Table below has 11 crystals that contain aluminium. Columns: Poisson's ratio, shear modulus and density. All values calculated with MACE-MPA-0 in MACE. Some of these crystals exist only on paper. Whether all of them can be made is not shown by these calculations.

\begin{tabular}{lrrr}
\hline
crystal & Poisson's ratio & shear modulus (GPa) & density (g/cm³) \\
\hline
AlCuAgPt (Pmmm) & 0.353 & 49 & 11.17 \\
TaCrAlC (P6\_3mc) & 0.250 & 117 & 8.71 \\
Al2CuRh2 (P3m1) & 0.384 & 36 & 7.00 \\
MnAl5Co2Ni2 (P4/mmm) & 0.274 & 82 & 5.86 \\
Nb2Al5Ga (C222) & 0.217 & 112 & 5.24 \\
Al2Ga4As5P (P1) & 0.299 & 35 & 4.41 \\
Al2In2SbP3 (Pm) & 0.320 & 28 & 4.07 \\
Zn2Al7 (P-31m) & 0.377 & 20 & 3.62 \\
AlSbP2 (Cm) & 0.310 & 17 & 3.62 \\
YAl3P2N2 (Cm) & 0.327 & 36 & 3.21 \\
AlP (WC type) & 0.356 & 32 & 2.93 \\
\hline
\end{tabular}

The density of AlCuAgPt is the highest here, 11.17 g/cm³. That of AlP is the lowest, 2.93 g/cm³. Sorting by shear modulus roughly sorts by density too. A higher shear modulus mostly goes with a higher density. One case that does not fit: YAl3P2N2 against Al2In2SbP3. The shear modulus of YAl3P2N2 is higher (36 GPa against 28 GPa). Its density is lower (3.21 g/cm³ against 4.07 g/cm³). Another exception: AlP against AlSbP2. The shear modulus of AlP is higher, 32 GPa against 17 GPa. Its density is still lower, 2.93 g/cm³ against 3.62 g/cm³.